The table below has 9 crystals that contain palladium in it. The columns are formation energy, Fermi velocity and longitudinal speed of sound. None of it is measured. It all comes from PBE runs in Quantum ESPRESSO 7.5.

| crystal | structure | formation energy (eV/atom) | mean Fermi velocity (×10⁵ m/s) | longitudinal speed of sound (km/s) |
|---|---|---|---|---|
| NiPd | P-3m1 | 0.08 | 2.0 | 4.93 |
| VPd3 | Cu3Au type | -0.23 | 2.2 | 5.33 |
| NiPd3 | Cu3Au type | 0.03 | 2.5 | 4.80 |
| AuPd3 | Cu3Au type | -0.05 | 2.8 | 4.10 |
| PdPt3 | Cu3Au type | -0.02 | 3.1 | 4.10 |
| ScZnAlPd | F-43m | -0.66 | 5.3 | 4.99 |
| LiPd | CsCl type | -0.42 | 7.9 | 4.04 |
| Au3Pd | Cu3Au type | -0.07 | 8.2 | 3.26 |
| Cd3Pd | Cu3Au type | -0.21 | 11.9 | 3.48 |

The longitudinal speed of sound runs from 3.26 km/s for Au3Pd up to 5.33 km/s for VPd3. Now compare the Fermi velocity with the longitudinal speed of sound. A higher Fermi velocity mostly comes with a lower longitudinal speed of sound. The trend isn't perfect. Compare ScZnAlPd with NiPd3. Fermi velocity: 5.3 ×10⁵ m/s and 2.5 ×10⁵ m/s. Longitudinal speed of sound: 4.99 km/s and 4.80 km/s. So ScZnAlPd has the higher Fermi velocity, but its longitudinal speed of sound is higher.